The table lists the effective electron mass, volume per atom and elastic constant C13 of 19 crystals of space group R3m, calculated with PBEsol in SIESTA.

| crystal | electron mass (mₑ) | volume per atom (Å³) | C13 (GPa) |
|---|---|---|---|
| MgHgTeSe | 0.050 | 30.837 | 29.03 |
| NbAu3Te3Se | 1.171 | 29.829 | 18.67 |
| Al2SbAs | 0.102 | 26.253 | 33.07 |
| NbCu3Te3Se | 0.936 | 25.006 | 18.40 |
| MgCd3SeS3 | 0.151 | 24.809 | 46.75 |
| MgZnSe2 | 0.127 | 24.800 | 38.02 |
| ScCdPS | 0.252 | 24.793 | 57.92 |
| ZnCd3SeS3 | 0.119 | 23.729 | 52.44 |
| NaScTeS | 0.607 | 23.709 | 24.64 |
| MgPbSeS | 0.274 | 23.398 | 44.71 |
| Al2AsP | 0.312 | 21.965 | 40.34 |
| ZnAlAsS | 0.162 | 21.516 | 38.97 |
| MgGeSeS | 0.267 | 20.484 | 42.87 |
| SrCaNCl | 0.611 | 20.450 | 28.97 |
| SiSnC2 | 0.302 | 13.272 | 60.26 |
| ScInO3 | 0.285 | 12.881 | 88.95 |
| KNaNb2O6 | 0.581 | 12.596 | 95.85 |
| ZnSiN2 | 0.231 | 10.521 | 99.28 |
| GaBN2 | 0.426 | 8.655 | 109.82 |

The highest elastic constant C13 in the table is found for GaBN2 (109.82 GPa), the lowest for NbCu3Te3Se (18.40 GPa). The elastic constant C13 and the volume per atom tend to move in opposite directions, a higher elastic constant C13 usually being accompanied by a smaller volume per atom. The tendency does not hold for MgCd3SeS3 compared with SrCaNCl. With elastic constant C13 values of 46.75 GPa and 28.97 GPa, their volumes per atom are 24.809 Å³ and 20.450 Å³, so the volume per atom of MgCd3SeS3 is larger. For ScCdPS, a higher elastic constant C13 is obtained than for ZnAlAsS (57.92 GPa against 38.97 GPa). Even so, the volume per atom of ScCdPS (24.793 Å³) is larger than that of ZnAlAsS (21.516 Å³), so this pair runs counter to the tendency as well.